In this example we computed the maximum shift of a host atom and outward shift of the neighbours of 16 point defects in crystals that contain gallium. Every calculation used MACE-MPA-0+D3(BJ) and was run in MACE.

```
crystal      crystal structure                                                                                defect  max. shift of a host atom (Å)  mean outward shift of neighbours (Å)
GaSe                     P-6m2                                     Ga-on-Se antisite (site 1 of 2), cell of 32 atoms                          0.042                                  0.00
AlGa2As3                 I-4m2                                                   As-on-Ga antisite, cell of 30 atoms                          0.051                                  0.05
Ga2AsP                   P-4m2             P-on-Ga antisite, +1% biaxial strain in the (001) plane, cell of 32 atoms                          0.081                                 -0.07
ScGaCu2O4                P-3m1                                                          Cu vacancy, cell of 31 atoms                          0.091                                  0.06
GaInAs2                   P3m1                           Ga-on-As antisite (next to 1 Ga and 3 In), cell of 32 atoms                          0.100                                 -0.02
GaP                zinc blende                                                    P-on-Ga antisite, cell of 32 atoms                          0.107                                 -0.11
GaIn3As3P                  R3m                                                   As-on-Ga antisite, cell of 32 atoms                          0.162                                  0.05
Ga3In2As5                  R3m                                     In-on-As antisite (site 1 of 5), cell of 30 atoms                          0.167                                  0.11
GaInSe2                 P6_3mc                                                   Ga-on-In antisite, cell of 32 atoms                          0.170                                 -0.14
Ga2O3                     C2/m                                            Ga vacancy (4-fold site), cell of 29 atoms                          0.172                                 -0.01
AgGaS2                   I-42d                                                          Ag vacancy, cell of 31 atoms                          0.194                                 -0.17
AlGa2In5Sb8               Amm2                           Ga-on-Sb antisite (next to 2 Ga and 2 In), cell of 32 atoms                          0.243                                 -0.17
Al2GaInP4                P-42m                                                          In vacancy, cell of 31 atoms                          0.258                                 -0.26
Ga3InTeSe3                P3m1  Se vacancy (site 2 of 3), −2.4% biaxial strain in the (0001) plane, cell of 31 atoms                          0.363                                 -0.34
Ga3InTe2Se2               P3m1                                           Te vacancy (next to 3 Ga), cell of 31 atoms                          0.444                                 -0.43
GaInS2                   P-6m2                                                          In vacancy, cell of 31 atoms                          1.338                                 -0.76
```

Next we compared the outward shift of the neighbours with the maximum shift of a host atom. Crystals with a larger outward shift of the neighbours mostly had a smaller maximum shift of a host atom, though not in every case. Not all crystals followed this. Compared with the P-on-Ga antisite in Ga2AsP, the In-on-As antisite in Ga3In2As5 had a larger outward shift of the neighbours, 0.11 Å against -0.07 Å, and still a larger maximum shift of a host atom, 0.167 Å against 0.081 Å. Looking down the maximum shift of a host atom column, we found the largest value for the In vacancy in GaInS2 (1.338 Å) and the smallest for the Ga-on-Se antisite in GaSe (0.042 Å).